Crystals of space group I4mm: density, elastic constant C33 and elastic constant C12

Using SevenNet-l3i5 in SevenNet, we obtained the density, elastic constant C33 and elastic constant C12 of 9 crystals of space group I4mm. The table shows them.

```
crystal      density (g/cm³)  C33 (GPa)  C12 (GPa)
Al3NiRu                  6.0      193.3        133
Zr4Ti4ZnAg3              6.8      155.3         71
Fe4Ni3                   8.3      252.6         35
NbVMo                    8.5      243.5        151
FeCoNi                   8.8      333.5        252
Zr2HfCN2                 9.0      458.0        193
Mn2Ag3Pd3                9.7      140.0         99
Nb2WCN2                 10.4      361.6        321
AlCuPtRu2               12.0      327.2        272
```

Crystals with a higher density tend to have a higher elastic constant C12. Compare Fe4Ni3 with Al3NiRu. The density of Fe4Ni3 is higher, at 8.3 g/cm³ against 6.0 g/cm³. But its elastic constant C12 is lower, at 35 GPa against 133 GPa.